**Computed volume per atom, density of states near the Fermi level and density for crystals that contain titanium**

What follows are the calculated volume per atom, density of states near the Fermi level and density of 11 crystals that contain titanium. The method was LDA, and the program was CP2K. The mean atomic mass comes from the formula alone, not from the calculations. LDA usually gives volumes slightly smaller than measured ones. Its densities therefore come out slightly too high.

| crystal | volume per atom (Å³) | DOS within 0.2 eV of the Fermi level (states/eV per atom) | density (g/cm³) | mean atomic mass (u) |
|---|---|---|---|---|
| Zr3Ti3In2C2 (Pmmm) | 16.30 | 0.7 | 6.83 | 67 |
| TiVGe4 (F222) | 14.48 | 0.4 | 7.44 | 65 |
| TiCu (P4/nmm) | 13.45 | 0.6 | 6.88 | 56 |
| Ti2AsC (R-3m) | 12.75 | 0.8 | 5.95 | 46 |
| Ti2Si3Ge (C2) | 13.93 | 0.4 | 5.02 | 42 |
| Ti3NiSi4 (Pm) | 13.44 | 0.5 | 4.86 | 39 |
| TiSi (P4/nmm) | 14.47 | 1.0 | 4.36 | 38 |
| Ti2O (CdI2 type) | 11.56 | 0.4 | 5.35 | 37 |
| Ti4CN3 (Cmmm) | 9.21 | 0.3 | 5.53 | 31 |
| TiFeO3 (R3c) | 9.79 | 0.4 | 5.15 | 30 |
| NaTiO2 (R-3m) | 9.92 | 0.5 | 4.31 | 26 |

At the top of the density scale sits TiVGe4, with 7.44 g/cm³. At the bottom sits NaTiO2, with 4.31 g/cm³. Look down the table, and a pattern appears. A higher density generally goes with a higher mean atomic mass. Ti4CN3 and Ti2Si3Ge break the pattern. The density of Ti4CN3, 5.53 g/cm³, is higher than the 5.02 g/cm³ of Ti2Si3Ge. Even so, its mean atomic mass is lower: 31 u against 42 u. One might expect Ti2Si3Ge to be denser, since its atoms weigh more. It is not. Its atoms occupy 13.93 Å³ each, compared with 9.21 Å³ in Ti4CN3. That larger volume is the whole explanation. The mean density comes to 4.75 g/cm³ for the 3 crystals that contain silicon. It comes to 5.93 g/cm³ for all the others.